The table below lists the band gaps of 8 crystals that contain gallium, as they were calculated with LDA in FLEUR. All structures used here had first been relaxed with r2SCAN. The mean atomic mass listed in the table followed from the formula alone, not from the calculations.

| crystal | band gap (eV) | mean atomic mass (u) |
|---|---|---|
| Nb3Ga (Pm-3n) | 0.000 | 87.11 |
| GaP (rock salt) | 0.000 | 50.35 |
| GaInAs2 (P3m1) | 0.000 | 83.60 |
| HfZn3AlGa2 (C2/m) | 0.000 | 77.29 |
| Ga4As3P (Amm2) | 0.518 | 66.83 |
| AlGaIn2AsP3 (Cm) | 0.781 | 61.77 |
| AlGaCu2O4 (P-3m1) | 1.389 | 35.97 |
| GaAlP2 (P-4m2) | 1.453 | 39.66 |

The 4 crystals that contain aluminium had a mean band gap of 0.906 eV, the others one of 0.130 eV. In most cases, a crystal with a larger band gap than another had a lower mean atomic mass. This did not hold for Ga4As3P and GaP. The band gap of Ga4As3P was larger (0.518 eV against 0.000 eV), while its mean atomic mass was higher (66.83 u against 50.35 u).